Crystals of space group Cm: volume per atom and longitudinal speed of sound

This file holds volume per atom and longitudinal speed of sound for 7 crystals of space group Cm. The values come from SevenNet-0+D3(BJ) calculations run in SevenNet 0.13.0.

```
crystal      volume per atom (Å³)  longitudinal speed of sound (km/s)
HgCdTe2                     35.03                               2.752
Mn2Cd2Te3Se                 30.93                               3.224
ZrTi3S4O4                   18.64                               3.973
AlIn2PN2                    16.93                               5.072
TaNbGa2O8                   12.75                               6.477
YSc4AlN6                    11.33                               8.790
Al2GaB3N6                    8.21                               9.960
```

The longitudinal speed of sound is highest for Al2GaB3N6 and lowest for HgCdTe2. The values are 9.960 km/s and 2.752 km/s. Ranking the crystals by volume per atom gives the ranking by longitudinal speed of sound read backwards. No crystal is out of place. For the 3 crystals that contain aluminium, the longitudinal speed of sound averages 7.941 km/s. For the remaining crystals it averages 4.107 km/s.